### Fermi velocity, Drude plasma energy and product of resistivity and mean free path of elemental crystals

The 17 elemental crystals in the table come with their Fermi velocity, Drude plasma energy and product of resistivity and mean free path. These are LDA results from FLEUR. Before these calculations, all structures had been relaxed with PBEsol.

```
crystal  structure  mean Fermi velocity (×10⁵ m/s)  Drude plasma energy (eV)  resistivity × mean free path (×10⁻¹⁶ Ω m²)
Rh             fcc                             6.3                     10.24                                         3.2
Pt             fcc                             4.4                      8.91                                         3.4
Re             bcc                             7.6                     11.05                                         3.5
Nb             bcc                             5.8                      9.43                                         3.8
Re             fcc                             7.5                      9.80                                         4.3
Ti             fcc                             3.6                      6.11                                         5.1
Os             hcp                             8.0                      8.63                                         5.5
Re             hcp                             5.6                      7.87                                         5.7
Hf             fcc                             4.8                      6.71                                         5.8
Mo             bcc                             8.0                      8.88                                         5.8
In             fcc                            14.4                     10.68                                         6.9
W              bcc                             8.3                      7.96                                         7.6
Ag             fcc                            14.2                      9.21                                         8.3
Au             fcc                            13.3                      8.92                                         8.4
Li             fcc                             7.8                      6.60                                         9.4
Li             bcc                             8.2                      6.66                                         9.4
K              bcc                             8.2                      4.24                                        21.7
```

On the whole, the Fermi velocity is higher in crystals whose product of resistivity and mean free path is larger. Ti and Rh go against this tendency. Ti has the larger product of resistivity and mean free path (5.1 ×10⁻¹⁶ Ω m² against 3.2 ×10⁻¹⁶ Ω m²), but its Fermi velocity is lower (3.6 ×10⁵ m/s against 6.3 ×10⁵ m/s). Of all entries, In has the highest Fermi velocity, 14.4 ×10⁵ m/s. Ti has the lowest one, 3.6 ×10⁵ m/s.